The table lists the net spin moment per atom and density of states near the Fermi level of 11 crystals of two elements, calculated with WC in FLEUR. The crystal structures had been relaxed with PBEsol before these calculations.

\begin{tabular}{lrr}
\hline
crystal & net moment per atom (μB) & DOS within 0.2 eV of the Fermi level (states/eV per atom) \\
\hline
CoMo (R-3m) & 0.2 & 1.2 \\
CoW (CsCl type) & 0.8 & 1.8 \\
MnPt3 (Cu3Au type) & 1.0 & 0.8 \\
CoAg (WC type) & 0.8 & 1.1 \\
Fe2Ni (Cmme) & 1.7 & 1.1 \\
DyAl2 (cubic Laves) & 1.6 & 4.8 \\
Co2Mo (cubic Laves) & 0.3 & 1.7 \\
CoNi (CsCl type) & 1.1 & 1.8 \\
Fe3Si (Cu3Au type) & 1.5 & 0.9 \\
Fe2Co (I4/mmm) & 1.6 & 1.7 \\
Co3Cu (P-6m2) & 1.2 & 1.0 \\
\hline
\end{tabular}

The largest net spin moment per atom in the table belonged to Fe2Ni (1.7 μB), the smallest to CoMo (0.2 μB). The density of states near the Fermi level and the net spin moment per atom showed no evident connection across these crystals. For the 3 entries that contain iron, the mean net spin moment per atom came to 1.6 μB. For the others it came to 0.9 μB.